### Net spin moment per atom and band gap of crystals of space group P4_2/mnm from calculation

For 7 crystals of space group P4_2/mnm, the net spin moment per atom and band gap listed here were calculated with HSE06, using VASP. The structures used here had been relaxed beforehand with r2SCAN. Only the mean atomic mass was not calculated, since it follows directly from the formula.

| crystal | mean atomic mass (u) | net moment per atom (μB) | band gap (eV) |
|---|---|---|---|
| CoF2 | 32 | 0.00 | 5.02 |
| NiF2 | 32 | 0.00 | 5.99 |
| Ta2CuO6 | 58 | 0.11 | 2.91 |
| Ta2NiO6 | 57 | 0.22 | 4.19 |
| Ta2CoO6 | 57 | 0.33 | 3.83 |
| CrO2 | 28 | 0.67 | 0.00 |
| Tl3Fe | 167 | 0.74 | 0.00 |

As a rule, the band gap tends to be smaller where the net spin moment per atom is larger. One exception is Ta2NiO6: its net spin moment per atom is larger than that of Ta2CuO6 (0.22 μB against 0.11 μB), yet its band gap, 4.19 eV, is larger than that of Ta2CuO6, 2.91 eV.